Calculated maximum atomic spin moment and gap between filled and empty levels of point defects in crystals that contain gallium

Each of the 8 point defects in crystals that contain gallium in the table has its maximum atomic spin moment and gap between filled and empty levels from a calculation with r2SCAN+D3(BJ)-ATM, run in the unnamed code. The geometries are those obtained by relaxing each crystal with r2SCAN.

```
crystal     crystal structure                                      defect  max. spin moment of an atom (μB)  gap between filled and empty levels (eV)
Al3GaO6                    Cm  Al vacancy (site 2 of 3), cell of 29 atoms                             0.737                                     0.560
GaAlN2                     Cm  Ga vacancy (site 1 of 3), cell of 35 atoms                             0.506                                     0.440
Al3GaIn2N6               P3m1                   C-doped, cell of 36 atoms                             0.399                                     0.242
Mg2GaCuSe4              I-42m                  As-doped, cell of 40 atoms                             0.251                                     0.102
ScAl2GaN4                  Pm            N interstitial, cell of 33 atoms                             0.209                                     0.861
Sr6AlGaN6                 P-6                  Si-doped, cell of 28 atoms                             0.198                                     0.000
ScGaO3                     Cm                  Hg-doped, cell of 30 atoms                             0.192                                     0.286
Sc2AlGaO6                  R3                  Sn-doped, cell of 40 atoms                             0.156                                     0.596
```

The N interstitial in ScAl2GaN4 has the largest gap between filled and empty levels in the table, 0.861 eV, and Si-doped Sr6AlGaN6 has the smallest, at 0.000 eV. For these crystals, the gap between filled and empty levels and the maximum atomic spin moment appear unrelated. A mean gap between filled and empty levels of 0.581 eV holds for the 3 crystals that contain scandium, against 0.269 eV for the rest.